This memo covers 11 crystals that contain selenium. Their minimum direct gaps were calculated with GPAW using LDA, and the results are tabulated below. All structures were first relaxed at the PBE+D3(BJ) level. The mean atomic mass column comes from the formula alone and involves no calculation.

\begin{tabular}{lrr}
\hline
crystal & minimum direct gap (eV) & mean atomic mass (u) \\
\hline
W2SeS3 (Pm) & 1.47 & 90.47 \\
W3MoSe8 (P-6m2) & 1.28 & 106.60 \\
Mo2Se3S (Cm) & 1.23 & 76.81 \\
WMoSe4 (Pm) & 1.22 & 99.28 \\
Al2TeSe (R3m) & 1.12 & 65.13 \\
W4Se3S5 (P1) & 1.06 & 94.38 \\
Al2TeSe (Cm) & 0.99 & 65.13 \\
HfSe2 (Pca2\_1) & 0.97 & 112.14 \\
P2Se3 (Pnma) & 0.73 & 59.77 \\
Zr4Se3S5 (Cm) & 0.46 & 63.51 \\
Bi2Sb2Te4SeS (Cm) & 0.24 & 128.29 \\
\hline
\end{tabular}

No clear trend links minimum direct gap with mean atomic mass across these crystals. The largest minimum direct gap belongs to W2SeS3 (1.47 eV) and the smallest to Bi2Sb2Te4SeS (0.24 eV). The 4 crystals that contain tungsten have a mean minimum direct gap of 1.26 eV, against 0.82 eV for the remainder.